## Computed volume per atom and density for crystals of space group R-3m that contain oxygen

The table lists the volume per atom and density of 8 crystals of space group R-3m that contain oxygen, calculated with BEEF-vdW in VASP. The mean atomic mass is not a calculated result but follows directly from the formula.

```
crystal,volume per atom (Å³),mean atomic mass (u),density (g/cm³)
Zr4C3O,13.02,52,6.648
Hf4C3O,12.51,96,12.713
ScAgO2,14.40,46,5.328
CoPtO2,10.76,72,11.038
AlAgO2,11.53,42,6.007
CaPd4O8,14.69,46,5.164
Ti4C3O,10.24,30,4.934
ScAuO2,14.40,68,7.896
```

- The mean atomic mass and the density tend to rise together: a higher mean atomic mass usually comes with a higher density.
- CaPd4O8 and AlAgO2 run against this tendency. The mean atomic mass is 46 u for CaPd4O8 and 42 u for AlAgO2, but the density of CaPd4O8, 5.164 g/cm³, is lower than that of AlAgO2, 6.007 g/cm³.
- The volume per atom is 14.69 Å³ for CaPd4O8 and 11.53 Å³ for AlAgO2. This difference explains why CaPd4O8 is the less dense crystal despite its heavier atoms.
- The highest density belongs to Hf4C3O (12.713 g/cm³). The lowest belongs to Ti4C3O (4.934 g/cm³).
- The series Ti4C3O 4.934 g/cm³, Zr4C3O 6.648 g/cm³, Hf4C3O 12.713 g/cm³ differs in one element only, taken down its group, and the density increases throughout.